Crystals that contain selenium: Debye temperature, Young's modulus, mean nearest-neighbour distance and longitudinal speed of sound from calculation

Listed here are 8 crystals that contain selenium together with their Debye temperature, Young's modulus, mean nearest-neighbour distance and longitudinal speed of sound, which were obtained from PBEsol calculations in the unnamed plane-wave code.

| crystal | structure | elastic Debye temperature (K) | Young's modulus (GPa) | mean nearest-neighbour distance (Å) | longitudinal speed of sound (km/s) |
|---|---|---|---|---|---|
| Cu2GeSe3 | Cm | 210.9 | 47.5 | 2.37 | 4.020 |
| Hg5Te2Se2S | R3m | 140.8 | 37.2 | 2.67 | 2.875 |
| BaSe3 | P4/mbm | 249.0 | 74.1 | 2.83 | 3.820 |
| Al3InSe4 | Pm-3m | 236.9 | 52.5 | 2.76 | 4.309 |
| InCuSe2 | P3m1 | 207.7 | 50.5 | 2.45 | 3.808 |
| Mg3ZnSe4 | P-43m | 244.9 | 46.5 | 2.50 | 4.452 |
| Ga2CuAgTeSe3 | P1 | 231.5 | 62.1 | 2.45 | 3.991 |
| Y2Se3 | Immm | 245.8 | 63.0 | 2.82 | 3.998 |

In most cases, a higher Debye temperature goes together with a higher Young's modulus. An exception is Mg3ZnSe4: its Debye temperature (244.9 K) is higher than that of InCuSe2 (207.7 K), yet its Young's modulus, 46.5 GPa, is lower than that of InCuSe2 (50.5 GPa). For Mg3ZnSe4 and Y2Se3, the Debye temperature is nearly identical (244.9 K and 245.8 K), whereas the Young's modulus differs markedly (46.5 GPa and 63.0 GPa).